Computed net spin moment per atom, mean nearest-neighbour distance and surface energy of selected films that contain chromium

The table lists the net spin moment per atom, mean nearest-neighbour distance and surface energy of 18 films that contain chromium, calculated with PBE in Quantum ESPRESSO.

```
crystal         crystal structure    film  net moment per atom (μB)  mean nearest-neighbour distance (Å)  surface energy (J/m²)
CrCoIrPb(110)               F-43m   4.5 Å                     0.179                                 2.38                   0.81
Rb2KCrF6(110)               Fm-3m  12.7 Å                     0.300                                 2.18                   0.32
Ti2CrN3(010)                 Immm   6.3 Å                     0.375                                 2.05                   1.09
ZrTiCrN3(010)                Imm2   4.4 Å                     0.464                                 2.09                   1.05
TaCrO4(100)                  Cmmm  13.0 Å                     0.477                                 1.92                   1.42
NbCrO4(110)                I4_1md   7.0 Å                     0.500                                 1.91                   0.93
VCrO4(110)                   Cmcm  13.9 Å                     0.500                                 1.75                   1.32
ZrCrRu2(110)               P4/mmm   4.5 Å                     0.505                                 2.53                   1.85
Cr3S4(001)                   C2/m   5.4 Å                     0.678                                 2.19                   1.01
TiCrN2(110)                P4/mmm   6.3 Å                     0.724                                 2.06                   1.11
CrAgS2(11-20)                 R3m   5.3 Å                     0.750                                 2.34                   0.62
NaCrSeS(11-20)                R3m   5.5 Å                     0.750                                 2.49                   0.70
CrAu4(110)                   I4/m   4.6 Å                     0.825                                 2.76                   0.97
TiCrSe2(10-10)              P-3m1   9.5 Å                     1.031                                 2.55                   0.49
CrSi(11-20)              P6_3/mmc   4.2 Å                     1.049                                 2.34                   0.88
Cr3Se4(110)                  C2/m  10.5 Å                     1.429                                 2.49                   0.54
CrSb(10-10)             NiAs type   3.5 Å                     1.567                                 2.69                   0.90
CrTe(001)               rock salt   8.6 Å                     1.999                                 2.81                   0.31
```

For the majority of entries, a larger net spin moment per atom is accompanied by a larger mean nearest-neighbour distance. Comparing TiCrN2(110) with CrCoIrPb(110) gives a counterexample. The net spin moment per atom of TiCrN2(110) (0.724 μB) exceeds that of CrCoIrPb(110) (0.179 μB), while the mean nearest-neighbour distance of TiCrN2(110) (2.06 Å) is smaller than that of CrCoIrPb(110) (2.38 Å). Although the net spin moment per atom of NbCrO4(110) (0.500 μB) is close to that of ZrCrRu2(110) (0.505 μB), the mean nearest-neighbour distance is 1.91 Å for NbCrO4(110) and 2.53 Å for ZrCrRu2(110).